Crystals that contain lead and their calculated volume per atom, band gap and effective hole mass

For 8 crystals that contain lead, the following table gives the volume per atom, band gap and effective hole mass as calculated with vdW-DF-C09 in SIESTA 5.4.2.

| crystal | structure | volume per atom (Å³) | band gap (eV) | hole mass (mₑ) |
|---|---|---|---|---|
| Ag2PbS2 | P-3m1 | 21.54 | 0.3 | 1.04 |
| SnPbSeS | Amm2 | 25.91 | 0.6 | 0.12 |
| Sr3Li4PbN4 | I-42m | 17.77 | 0.7 | 2.24 |
| Ge3Pb5O8 | Imm2 | 17.83 | 0.7 | 3.35 |
| Cs3SnPb2Br9 | P-3m1 | 38.83 | 0.9 | 0.09 |
| SnPbO2 | Cmc2_1 | 17.46 | 1.3 | 1.54 |
| SrZrSnPbO6 | P4/mmm | 14.03 | 1.6 | 1.46 |
| ZrTi2Pb3O9 | Pmm2 | 13.20 | 2.2 | 0.48 |

- ZrTi2Pb3O9 has the largest band gap in the table, 2.2 eV, and Ag2PbS2 has the smallest, 0.3 eV.
- The volume per atom and the band gap largely run against each other: a larger volume per atom usually comes with a smaller band gap.
- The tendency does not hold for Cs3SnPb2Br9 and Ag2PbS2. With 38.83 Å³ against 21.54 Å³, Cs3SnPb2Br9 has the larger volume per atom, yet its band gap is larger: 0.9 eV against 0.3 eV.
- Splitting the table, we find a mean band gap of 1.5 eV for the 4 crystals that contain oxygen and of 0.6 eV for the rest.